## Notes on crystals that contain zinc: band gap, Debye temperature, minimum optical phonon frequency and Young's modulus

This table gives the band gap, Debye temperature, minimum optical phonon frequency and Young's modulus of 9 crystals that contain zinc. The values are results of calculations with PBEsol in GPAW 26.7.0.

| crystal | structure | band gap (eV) | elastic Debye temperature (K) | min. optical phonon at Γ (cm⁻¹) | Young's modulus (GPa) |
|---|---|---|---|---|---|
| ZnWSe4 | P2/c | 0.0 | 185 | 18 | 47 |
| Zn2HgTe2Se | I-4m2 | 0.2 | 194 | 28 | 54 |
| MgZnCdSe3 | P3m1 | 1.0 | 221 | 38 | 49 |
| MgZnCd2O4 | P3m1 | 0.3 | 311 | 41 | 77 |
| MgZnAsI | P3m1 | 0.4 | 163 | 44 | 25 |
| NaZn2 | P6/mmm | 0.0 | 274 | 72 | 56 |
| LaZnHg2 | Heusler | 0.0 | 107 | 75 | 25 |
| Zn2BeS3 | Imm2 | 2.9 | 430 | 91 | 109 |
| MgZn4S5 | I-4 | 2.3 | 348 | 93 | 79 |

The Debye temperature and the Young's modulus tend to rise together. Where the Debye temperature is higher, the Young's modulus is mostly higher too. Not every pair follows this. MgZnCdSe3 has a Debye temperature of 221 K, and Zn2HgTe2Se one of 194 K. The Young's modulus of MgZnCdSe3 is lower, however, at 49 GPa compared with 54 GPa.